## Table of electron affinity, ionisation energy and minimum direct gap: sheets that contain selenium

Here we compare 9 sheets that contain selenium by their electron affinity, ionisation energy and minimum direct gap. The values are not measured but calculated, with HSE06 in VASP. Before these calculations, the structures were relaxed with PBE+D3(BJ).

```
crystal                      form  electron affinity (eV)  ionisation energy (eV)  minimum direct gap (eV)
Bi4Te5Se                 2 layers                     4.5                    5.30                      0.9
Bi4Te3Se3            single layer                     4.5                    5.97                      1.8
ZrSn3Se8                 2 layers                     5.7                    6.52                      0.9
MgSbSe3              single layer                     4.6                    6.49                      2.0
HfSe2                    3 layers                     4.9                    5.93                      2.2
Bi2Se3       parallel, Se over Bi                     4.9                    5.95                      1.1
ZrHf2Se6                 2 layers                     4.9                    5.94                      1.2
Bi2Sb2Te5Se          single layer                     4.3                    5.41                      1.4
LiHf2CuSe5               2 layers                     4.1                    5.17                      1.1
```

The electron affinity ranges from 4.1 eV for LiHf2CuSe5 to 5.7 eV for ZrSn3Se8. By and large, electron affinity and ionisation energy rise together in this table, with a larger electron affinity usually meaning a higher ionisation energy. An exception is HfSe2: its electron affinity is larger than that of Bi4Te3Se3 (4.9 eV against 4.5 eV), yet its ionisation energy is lower (5.93 eV against 5.97 eV). A similar departure is seen with Bi2Se3 and MgSbSe3. The electron affinity of Bi2Se3 is larger than that of MgSbSe3, 4.9 eV against 4.6 eV, but its ionisation energy, 5.95 eV, is lower than that of MgSbSe3, which is 6.49 eV. If we separate the 3 crystals that contain tellurium from the rest, we find a mean electron affinity of 4.4 eV for them and of 4.8 eV for the others.